# Computed Young's modulus, elastic constant C11 and bulk modulus for a set of crystals that contain chlorine

Listed below are the Young's modulus, elastic constant C11 and bulk modulus of 16 crystals that contain chlorine, each of them calculated at the PBEsol level with SIESTA.

| crystal | structure | Young's modulus (GPa) | C11 (GPa) | bulk modulus (GPa) |
|---|---|---|---|---|
| ZnCdCl4 | I-4 | 11 | 11 | 8.6 |
| Rb2PtCl6 | Fm-3m | 21 | 23 | 15.5 |
| KICl2 | R-3m | 14 | 24 | 13.7 |
| K2PtCl6 | Fm-3m | 26 | 30 | 18.8 |
| LiCl | wurtzite | 16 | 34 | 23.4 |
| Cs3RbIBrCl2 | P4/mmm | 18 | 35 | 14.9 |
| Cs3As2Cl9 | P-3m1 | 30 | 36 | 20.8 |
| KCl | rock salt | 26 | 44 | 18.8 |
| La2Br3Cl3 | P-6 | 46 | 49 | 34.7 |
| Li4AgCl5 | I4/mmm | 45 | 63 | 37.9 |
| Li4BrCl3 | R-3m | 58 | 64 | 32.7 |
| BaSrAsCl | P4/mmm | 54 | 66 | 38.7 |
| BaNa2NCl | P4/mmm | 53 | 67 | 32.1 |
| Cu2BrCl | R-3m | 35 | 84 | 66.8 |
| Li6BrClO2 | P4/mmm | 100 | 100 | 54.6 |
| YH2Cl | P6/mmm | 61 | 127 | 64.5 |

Within this set, Li6BrClO2 has the highest Young's modulus, at 100 GPa, whereas ZnCdCl4 has the lowest Young's modulus, at 11 GPa. As a rough tendency, rather than a strict rule, the elastic constant C11 is higher for those crystals whose Young's modulus is higher. The comparison between Li4BrCl3 and Cu2BrCl does not fit this picture. The Young's modulus of Li4BrCl3 is 58 GPa, higher than the 35 GPa of Cu2BrCl, but the elastic constant C11 of Li4BrCl3 is lower, at 64 GPa compared with 84 GPa. The comparison of Rb2PtCl6 with LiCl gives a further exception. Here the higher Young's modulus belongs to Rb2PtCl6 (21 GPa, against 16 GPa for LiCl), while the elastic constant C11 of Rb2PtCl6, at 23 GPa, is lower than the 34 GPa found for LiCl. The 4 crystals that contain lithium have a mean Young's modulus of 55 GPa, while the remaining ones have a mean of 33 GPa. The calculations do not indicate whether every crystal listed here can be made, and some of them are so far known only on paper.